## Minimum direct gap and effective hole mass of crystals of three elements

Below you'll find 6 crystals of three elements with their minimum direct gap and effective hole mass. These are calculated values. The method was r2SCAN+D3(BJ), run in VASP. The structures were not relaxed with the method used here. That step was done with PBE. Mean atomic mass needs no calculation here. The formula alone gives it.

```
crystal   structure  mean atomic mass (u)  minimum direct gap (eV)  hole mass (mₑ)
Si3GeO8        C2/m                    24                     4.33            1.30
Li4AgCl5       R-3m                    31                     3.92            3.05
Ga5As4P         R3m                    68                     0.81            0.12
RbAg3O2       P-3m1                    74                     1.62            0.79
RbAu3O2       P-3m1                   118                     2.19            0.66
Cd6HgTe7        R3m                   126                     0.60            0.18
```

Li4AgCl5 has the largest effective hole mass in the table, at 3.05 mₑ. Ga5As4P has the smallest, at 0.12 mₑ. Crystals with a larger effective hole mass mostly have a larger minimum direct gap as well. It is a tendency, not a strict rule. Compare Li4AgCl5 with Si3GeO8. Li4AgCl5 has the larger effective hole mass of the two, 3.05 mₑ against 1.30 mₑ. Its minimum direct gap is still smaller, 3.92 eV against 4.33 eV.